The table lists the density of states near the Fermi level, outward shift of the neighbours and maximum shift of a host atom of 9 point defects in crystals that contain germanium, calculated with PBE in VASP.

<table>
<tr><th>crystal</th><th>crystal structure</th><th>defect</th><th>DOS within 0.4 eV of the Fermi level (states/eV per atom)</th><th>mean outward shift of neighbours (Å)</th><th>max. shift of a host atom (Å)</th></tr>
<tr><td>Si5Ge2C</td><td>Pm</td><td>C vacancy, cell of 31 atoms</td><td>0.170</td><td>-0.2</td><td>1.93</td></tr>
<tr><td>Si4GeC3</td><td>Amm2</td><td>Si vacancy (next to 3 C), cell of 31 atoms</td><td>0.095</td><td>0.1</td><td>1.82</td></tr>
<tr><td>Si3Ge2SnC2</td><td>P3m1</td><td>Ge vacancy (3-fold site), cell of 31 atoms</td><td>0.178</td><td>-0.6</td><td>0.59</td></tr>
<tr><td>Si2GeC</td><td>P3m1</td><td>Si-on-C antisite, cell of 36 atoms</td><td>0.207</td><td>0.3</td><td>0.35</td></tr>
<tr><td>GeSn2C</td><td>P-4m2</td><td>C-on-Ge antisite, cell of 32 atoms</td><td>0.195</td><td>-0.3</td><td>0.32</td></tr>
<tr><td>W3Si5Ge</td><td>Fmm2</td><td>W vacancy (next to 3 Ge and 7 Si), cell of 26 atoms</td><td>0.185</td><td>0.0</td><td>0.21</td></tr>
<tr><td>W3MoSi7Ge</td><td>Amm2</td><td>Si vacancy (next to 1 Mo, 5 Si and 4 W), cell of 23 atoms</td><td>0.339</td><td>0.0</td><td>0.14</td></tr>
<tr><td>Pt4SiGe</td><td>C2/m</td><td>Pt-on-Ge antisite, cell of 24 atoms</td><td>0.414</td><td>0.1</td><td>0.10</td></tr>
<tr><td>WMoSi2Ge2</td><td>P4mm</td><td>Mo vacancy, cell of 23 atoms</td><td>0.242</td><td>0.0</td><td>0.07</td></tr>
</table>

Of the crystals listed, the Pt-on-Ge antisite in Pt4SiGe has the highest density of states near the Fermi level (0.414 states/eV per atom) and the Si vacancy in Si4GeC3 the lowest density of states near the Fermi level (0.095 states/eV per atom). As a rule, though with exceptions, the crystals with a larger maximum shift of a host atom have a lower density of states near the Fermi level. The tendency does not hold for the Si-on-C antisite in Si2GeC and the W vacancy in W3Si5Ge. The maximum shift of a host atom of the Si-on-C antisite in Si2GeC is larger, 0.35 Å against 0.21 Å, but its density of states near the Fermi level, 0.207 states/eV per atom, is higher than that of the W vacancy in W3Si5Ge, 0.185 states/eV per atom.